The following table covers 15 crystals of space group Imm2. The maximum zone-centre phonon frequency without LO shift and longitudinal speed of sound given there were calculated in UPET with PET-OMat-S.

| crystal | max. phonon at Γ, no LO shift (cm⁻¹) | longitudinal speed of sound (km/s) |
|---|---|---|
| ZrNb2CN2 | 624.6 | 7.71 |
| AlGa2P2N | 493.6 | 6.74 |
| HfTaNbC3 | 631.4 | 6.68 |
| NbVAsP | 365.4 | 6.47 |
| Ta5VC3N3 | 756.5 | 6.32 |
| ScGaInN3 | 616.3 | 6.29 |
| CoNiIrSi6 | 393.6 | 5.97 |
| VNiCu | 273.4 | 5.87 |
| NiPdRuSi6 | 370.8 | 5.69 |
| TiW3N2 | 564.0 | 5.53 |
| AlGa2As2P | 400.2 | 5.37 |
| CoNi2Pt2 | 248.2 | 4.65 |
| TaNbSb2 | 234.6 | 4.60 |
| In3AsP2 | 308.9 | 4.39 |
| GaIn2Sb2As | 205.1 | 3.68 |

In the table, Ta5VC3N3 has the highest maximum zone-centre phonon frequency without LO shift and GaIn2Sb2As the lowest maximum zone-centre phonon frequency without LO shift, with values of 756.5 cm⁻¹ and 205.1 cm⁻¹ respectively. Crystals with a higher longitudinal speed of sound tend, on the whole, to have a higher maximum zone-centre phonon frequency without LO shift as well. For NbVAsP and TiW3N2 the tendency is reversed. The longitudinal speed of sound is 6.47 km/s for NbVAsP and 5.53 km/s for TiW3N2, while the maximum zone-centre phonon frequency without LO shift is 365.4 cm⁻¹ and 564.0 cm⁻¹, so that the maximum zone-centre phonon frequency without LO shift of NbVAsP is lower despite its higher longitudinal speed of sound. The mean maximum zone-centre phonon frequency without LO shift is 670.8 cm⁻¹ for the 3 crystals that contain carbon, against 372.8 cm⁻¹ for the rest.